**Calculated density of states near the Fermi level and maximum atomic spin moment of point defects in crystals that contain nickel**

For this exercise, the density of states near the Fermi level and maximum atomic spin moment of 11 point defects in crystals that contain nickel were calculated with PBE, using VASP 6.6.1, and collected in the table below.

```
crystal,crystal structure,defect,DOS within 0.4 eV of the Fermi level (states/eV per atom),max. spin moment of an atom (μB)
ScNi2Si2,I4/mmm,25% Co,0.652,0.534
ZnFeNiO4,Imma,"O vacancy (next to 1 Fe, 2 Ni and 1 Zn), cell of 27 atoms",0.496,1.680
Al2CoNi,P4/mmm,25% Au,0.463,0.640
AlNi,P4/mmm,"25% Fe, −1% biaxial strain in the (001) plane",0.460,1.168
MnNi2Sb,Heusler,12.5% Li,0.531,3.637
LaNi5,P6/mmm,16.7% Y,1.112,0.351
Fe2Ni,CdI2 type,"Zn-doped, cell of 27 atoms",1.119,2.582
CoNiSi3Ge,R3m,"Mn-doped, cell of 24 atoms",0.379,1.052
MnNi3,Cu3Au type,"Fe-doped, cell of 32 atoms",0.957,3.319
Fe3Co4Ni5,Pmmm,20% Ga,0.928,2.701
MnNi,CsCl type,"Mn vacancy, cell of 31 atoms",0.654,3.547
```

Reading down the column, we found the highest density of states near the Fermi level for Zn-doped Fe2Ni (1.119 states/eV per atom) and the lowest density of states near the Fermi level for Mn-doped CoNiSi3Ge (0.379 states/eV per atom). Sorting the crystals by maximum atomic spin moment left their density of states near the Fermi level values in no recognisable order.